Calculated values only: shear modulus, effective electron mass and longitudinal speed of sound of 10 crystals that contain magnesium, obtained with SIESTA at the LDA level. Mean atomic masses come from the formulas, not from the calculations.

| crystal | structure | shear modulus (GPa) | mean atomic mass (u) | electron mass (mₑ) | longitudinal speed of sound (km/s) |
|---|---|---|---|---|---|
| MgCu2SiS4 | I-42m | 29 | 38.47 | 0.24 | 6.0 |
| BaMg2Bi2 | P-3m1 | 25 | 120.78 | 0.05 | 3.4 |
| MgSe | rock salt | 47 | 51.64 | 0.28 | 5.5 |
| MgPbSeS | R3m | 35 | 85.63 | 0.27 | 4.3 |
| Mg5TeSe4 | I-4m2 | 16 | 56.50 | 0.18 | 4.6 |
| MgGa4CdO8 | F-43m | 67 | 38.83 | 0.24 | 6.8 |
| Mg2ZnCdO4 | R-3m | 95 | 36.30 | 0.27 | 7.1 |
| MgBe3O4 | Pm | 90 | 14.42 | 0.52 | 10.1 |
| Mg2ZnHgTe3S | Pmm2 | 14 | 91.18 | 0.11 | 3.6 |
| Mg2TeS | Cm | 12 | 52.07 | 0.22 | 4.2 |

The longitudinal speed of sound mostly follows the shear modulus: the higher the one, the higher the other, with some exceptions. BaMg2Bi2 and Mg2TeS go against this: BaMg2Bi2 has the higher shear modulus (25 GPa against 12 GPa), yet its longitudinal speed of sound is lower, 3.4 km/s against 4.2 km/s. Of all entries, Mg2ZnCdO4 has the highest shear modulus (95 GPa) and Mg2TeS the lowest (12 GPa).